Substitution energy and change in volume per atom across cadmium-doped crystals

Here are 8 cadmium-doped crystals, each with its substitution energy and change in volume per atom. The numbers come from calculations with SevenNet-l3i5, run in SevenNet 0.13.0.

```json
[
  {"crystal": "InSb", "crystal structure": "zinc blende", "defect": "Cd-doped, cell of 32 atoms", "substitution energy (eV)": -0.019, "change in volume (%)": -0.268},
  {"crystal": "AuSn", "crystal structure": "NiAs type", "defect": "Cd-doped, cell of 32 atoms", "substitution energy (eV)": 0.452, "change in volume (%)": 0.744},
  {"crystal": "Ga2Se3", "crystal structure": "Cc", "defect": "Cd-doped, cell of 50 atoms", "substitution energy (eV)": 0.618, "change in volume (%)": 0.630},
  {"crystal": "SrCu2Sb2", "crystal structure": "Cmme", "defect": "Cd-doped, cell of 30 atoms", "substitution energy (eV)": 0.703, "change in volume (%)": 0.110},
  {"crystal": "KLiTe", "crystal structure": "P4/nmm", "defect": "Cd-doped, +1.5% biaxial strain in the (001) plane, cell of 24 atoms", "substitution energy (eV)": 0.978, "change in volume (%)": 2.765},
  {"crystal": "ZnAl2Se4", "crystal structure": "I-4", "defect": "Cd-doped, cell of 35 atoms", "substitution energy (eV)": 1.446, "change in volume (%)": 1.355},
  {"crystal": "Lu2MgS4", "crystal structure": "spinel", "defect": "Cd-doped, cell of 28 atoms", "substitution energy (eV)": 1.505, "change in volume (%)": 0.809},
  {"crystal": "MnB2", "crystal structure": "P6/mmm", "defect": "Cd-doped, cell of 24 atoms", "substitution energy (eV)": 3.875, "change in volume (%)": 7.317}
]
```

Crystals with a larger change in volume per atom tend to have a higher substitution energy as well. The tendency does not hold for Cd-doped AuSn and Cd-doped SrCu2Sb2. Of the two, Cd-doped AuSn has the larger change in volume per atom, at 0.744 % compared with 0.110 %. But its substitution energy of 0.452 eV is lower than the 0.703 eV of Cd-doped SrCu2Sb2. Cd-doped MnB2 has the largest change in volume per atom in the table. The smallest belongs to Cd-doped InSb. Each defect is neutral. Its energy counts atoms as exchanged with the pure elements.